# Films with (11-20) faces: ionisation energy, minimum direct gap and electron affinity

The ionisation energy, minimum direct gap and electron affinity of 6 films with (11-20) faces were computed with BEEF-vdW in VASP. The table collects the results. All structures were first relaxed with HSE06.

<table>
<tr><th>crystal</th><th>crystal structure</th><th>film</th><th>ionisation energy (eV)</th><th>minimum direct gap (eV)</th><th>electron affinity (eV)</th></tr>
<tr><td>KZnP(11-20)</td><td>P6_3/mmc</td><td>8.1 Å</td><td>3.99</td><td>1.238</td><td>2.76</td></tr>
<tr><td>La2MgHfO6(11-20)</td><td>R-3</td><td>11.4 Å</td><td>6.11</td><td>3.666</td><td>2.49</td></tr>
<tr><td>InHgPSe(11-20)</td><td>R3m</td><td>8.4 Å</td><td>5.64</td><td>1.018</td><td>4.62</td></tr>
<tr><td>AlBPN(11-20)</td><td>P3m1</td><td>4.7 Å</td><td>5.66</td><td>1.689</td><td>4.11</td></tr>
<tr><td>In4AsP3(11-20)</td><td>R3m</td><td>10.5 Å</td><td>5.36</td><td>0.991</td><td>4.36</td></tr>
<tr><td>Mg3N2(11-20)</td><td>R-3c</td><td>8.1 Å</td><td>3.19</td><td>0.400</td><td>2.79</td></tr>
</table>

Of all entries, La2MgHfO6(11-20) has the largest minimum direct gap (3.666 eV). Mg3N2(11-20) has the smallest (0.400 eV). In general, a higher ionisation energy goes with a larger minimum direct gap, with some exceptions. InHgPSe(11-20) and KZnP(11-20) go against this tendency. The ionisation energy of InHgPSe(11-20) is higher (5.64 eV against 3.99 eV), yet its minimum direct gap is smaller (1.018 eV against 1.238 eV).